On the band gaps of crystals of two elements

The following table lists 13 crystals of two elements together with their band gaps, values that were obtained from r2SCAN+rVV10 calculations carried out in the unnamed plane-wave code. The mean atomic mass requires no calculation, since it is fixed by the chemical formula alone.

| crystal | structure | band gap (eV) | mean atomic mass (u) |
|---|---|---|---|
| HfOs | CsCl type | 0.00 | 184.4 |
| As2Se | I4_1/amd | 0.00 | 76.3 |
| TeS2 | CdI2 type | 0.37 | 63.9 |
| PbS | zinc blende | 0.89 | 119.6 |
| LiH | CsCl type | 1.08 | 4.0 |
| Cs2O | R-3m | 1.57 | 93.9 |
| SnO | Pmn2_1 | 1.66 | 67.4 |
| AlAs | zinc blende | 1.75 | 51.0 |
| Ta2O5 | I4/mmm | 2.15 | 63.1 |
| TeO2 | P4_12_12 | 3.43 | 53.2 |
| LiH | zinc blende | 4.68 | 4.0 |
| Al2O3 | R-3 | 6.89 | 20.4 |
| KF | Pm-3m | 7.85 | 29.0 |

As a rough tendency, rather than a strict rule, the mean atomic mass is lower for those crystals whose band gap is larger. The comparison between TeO2 and LiH (CsCl type) does not fit this picture. The band gap of TeO2 is 3.43 eV, larger than the 1.08 eV of LiH (CsCl type), but the mean atomic mass of TeO2 is higher, at 53.2 u compared with 4.0 u. Another case runs against the trend. Although the band gap of Cs2O is larger than that of TeS2 (1.57 eV versus 0.37 eV), the mean atomic mass of Cs2O is higher, at 93.9 u compared with 63.9 u.